## Net spin moment per atom and volume per atom of crystals of two elements

Below are net spin moment per atom and volume per atom for 7 crystals of two elements. All values come from RPBE calculations run in SIESTA.

```
crystal           net moment per atom (μB)  volume per atom (Å³)
NiO (R-3m)                             0.0                   9.5
Co3Rh (Cmmm)                           1.5                  12.2
Co3Ir (Cmmm)                           1.4                  12.3
MnZn (CsCl type)                       0.0                  14.4
LaNi5 (P6/mmm)                         0.3                  14.6
AgRu (WC type)                         0.6                  16.4
CrAu4 (I4/m)                           0.8                  18.3
```

CrAu4 and NiO mark the two ends of the range in volume per atom, with 18.3 Å³ and 9.5 Å³. Across these crystals, the net spin moment per atom varies without a clear dependence on the volume per atom.